**Table of minimum direct gaps for crystals that contain sulfur**

Below are the minimum direct gaps of 9 crystals that contain sulfur. They were calculated, not measured. The method was PBEsol, and the program was FLEUR. Before these calculations, all structures were relaxed with r2SCAN. The mean atomic mass was taken from the formula. The calculations do not affect it.

| crystal | structure | mean atomic mass (u) | minimum direct gap (eV) |
|---|---|---|---|
| Al2CdS4 | I-4 | 42.1 | 2.8 |
| LiInS2 | I-42d | 46.5 | 2.1 |
| CoAsS | Pca2_1 | 55.3 | 1.1 |
| TiSF2 | P4/mmm | 29.5 | 0.2 |
| LiBiS2 | R-3m | 70.0 | 1.3 |
| AlCuS2 | I-42d | 38.7 | 1.7 |
| TlAsS2 | R-3m | 85.9 | 0.5 |
| ScCuS2 | P3m1 | 43.2 | 1.5 |
| Mg2SeS | R-3m | 39.9 | 2.7 |

No crystal in the table exceeds the minimum direct gap of Al2CdS4, which is 2.8 eV. None falls below that of TiSF2, which is 0.2 eV. In this table, the mean atomic mass does not follow the minimum direct gap in any clear way.